Table of density of states near the Fermi level, formation energy and volume per atom for crystals that contain tantalum

The 16 crystals that contain tantalum in the table come with their density of states near the Fermi level, formation energy and volume per atom. These are TPSS results from VASP 6.6.1. The mean atomic mass follows directly from each formula.

```
crystal    structure  DOS within 0.2 eV of the Fermi level (states/eV per atom)  mean atomic mass (u)  formation energy (eV/atom)  volume per atom (Å³)
TiTaNbN3        P3m1                                                      0.445                 60.62                     −1.2297                 10.48
TaWCN          P-6m2                                                      0.176                 97.70                     −0.5563                 10.80
TaCrN         P4/nmm                                                      0.363                 82.32                     −0.7986                 11.09
ZrTaNb2N4       P3m1                                                      0.212                 64.25                     −1.2707                 11.14
Ta2WN3           P-6                                                      0.387                 97.96                     −0.7440                 11.35
Hf3TaC4        Pm-3m                                                      0.177                 95.56                     −1.0488                 12.09
TaMoN           P3m1                                                      0.634                 96.97                     −0.4496                 12.92
TaNbN         P4/nmm                                                      0.597                 95.95                     −0.7259                 13.25
Ti3TaSi4        Pmmm                                                      0.570                 54.61                     −0.5108                 14.59
TiTaIrMo       F-43m                                                      0.297                129.25                     −0.5826                 15.67
Ti2TaMo3      P4/mmm                                                      1.530                 94.09                     −0.0720                 16.00
TaW2Mo3       P4/mmm                                                      0.489                139.41                     −0.0975                 16.09
TaNbP2        P4/mmm                                                      0.709                 83.95                     −0.5147                 16.13
TiTa          P4/mmm                                                      1.533                114.41                      0.1318                 17.55
TaNb          P4/mmm                                                      1.171                136.93                      0.1747                 18.39
HfTaGe2       P4/mmm                                                      0.489                126.17                     −0.2550                 18.51
```

The volume per atom tends to follow the formation energy. Higher values of one mostly come with higher values of the other. TaWCN and Hf3TaC4 go against this tendency. TaWCN has the higher formation energy (−0.5563 eV/atom against −1.0488 eV/atom), but its volume per atom is smaller (10.80 Å³ against 12.09 Å³). Likewise, TaMoN and TiTaIrMo do not follow the tendency. The formation energy is higher for TaMoN (−0.4496 eV/atom) than for TiTaIrMo (−0.5826 eV/atom). The volume per atom of TaMoN is nonetheless smaller (12.92 Å³ vs. 15.67 Å³). Among the entries, 7 contain nitrogen. Their volume per atom averages 11.58 Å³, while the other crystals average 16.11 Å³. Of all entries, HfTaGe2 has the largest volume per atom, 18.51 Å³. TiTaNbN3 has the smallest one, 10.48 Å³.

Calculations like these do not show which crystals can be made. A few of the crystals listed exist only on paper.